### Table: lattice parameter c and effective electron mass for crystals of space group Pmm2 that contain chlorine

I calculated the lattice parameter c and effective electron mass of 6 crystals of space group Pmm2 that contain chlorine with r2SCAN in the unnamed code. The results are in the table. The mean atomic mass column comes from the formula, not from the calculations.

| crystal | mean atomic mass (u) | c (Å) | electron mass (mₑ) |
|---|---|---|---|
| Cs2Ba2Br3Cl3 | 88.65 | 8.6779 | 0.449 |
| Cs2Pb2IBr2Cl3 | 107.33 | 11.6933 | 0.264 |
| Cs2Sn2Br3Cl3 | 84.93 | 8.1189 | 0.255 |
| Rb2Pb2IBr2Cl3 | 97.84 | 11.6762 | 0.253 |
| CsRbPb2IBr2Cl3 | 102.58 | 11.6675 | 0.246 |
| Cs2Cd2Br3Cl3 | 83.67 | 7.6456 | 0.228 |

The lattice parameter c is largest for Cs2Pb2IBr2Cl3 (11.6933 Å) and smallest for Cs2Cd2Br3Cl3 (7.6456 Å). As a tendency, a higher mean atomic mass goes with a larger lattice parameter c. Compare CsRbPb2IBr2Cl3 with Rb2Pb2IBr2Cl3: mean atomic mass 102.58 u against 97.84 u, lattice parameter c 11.6675 Å against 11.6762 Å. The mean atomic mass of CsRbPb2IBr2Cl3 is higher, and still its lattice parameter c is smaller. Split the table by whether the crystals contain lead: the 3 that do average 11.6790 Å in lattice parameter c, the others 8.1475 Å.